**Mean nearest-neighbour distance and surface energy in films that contain gallium**

Below are 17 films that contain gallium. For each, the table gives mean nearest-neighbour distance and surface energy, calculated with PET-MAD-S 1.6 in UPET.

```
crystal           crystal structure    film  mean nearest-neighbour distance (Å)  surface energy (J/m²)
YGaO3(001)                     C2/m   6.0 Å                               1.8972                    1.5
AlGaPN(11-20)                  P3m1   5.3 Å                               1.9655                    0.7
GaAlN2(110)                  P4/mmm  14.5 Å                               2.0453                    1.3
GaB2As3(110)                 Cmc2_1   5.4 Å                               2.0894                    0.9
Ga5As2P3(11-20)                 R3m   4.0 Å                               2.3226                    0.6
AlGa2As3(11-20)                P3m1   4.1 Å                               2.3998                    0.6
AlGaIn2As3P(010)                 Cm   4.1 Å                               2.4125                    0.6
GaInAsP(010)                     Cm   8.1 Å                               2.4228                    0.7
GaPt(001)                     P2_13   5.0 Å                               2.5137                    1.2
Ga2Pt(110)             antifluorite   8.4 Å                               2.5256                    1.1
Li2GaPt(110)                  F-43m   8.5 Å                               2.5282                    1.0
TiGa6W(010)                    C2/m   3.8 Å                               2.5705                    1.5
LiGaPd2(110)                Heusler   4.2 Å                               2.5886                    1.1
Al2GaSb3(11-20)                P3m1   8.7 Å                               2.6500                    0.6
GaBi(110)               zinc blende  13.4 Å                               2.7432                    0.4
Zr2Ga(100)                   I4/mcm   9.9 Å                               2.7751                    2.2
SrAlGa(11-20)                 P-6m2   6.6 Å                               2.7866                    1.1
```

The largest mean nearest-neighbour distance belongs to SrAlGa(11-20) (2.7866 Å). The smallest mean nearest-neighbour distance belongs to YGaO3(001) (1.8972 Å). In this table, mean nearest-neighbour distance and surface energy show no clear relation. Compare Zr2Ga(100) with SrAlGa(11-20). Their mean nearest-neighbour distance values, 2.7751 Å and 2.7866 Å, nearly match. Their surface energy values, 2.2 J/m² and 1.1 J/m², clearly do not.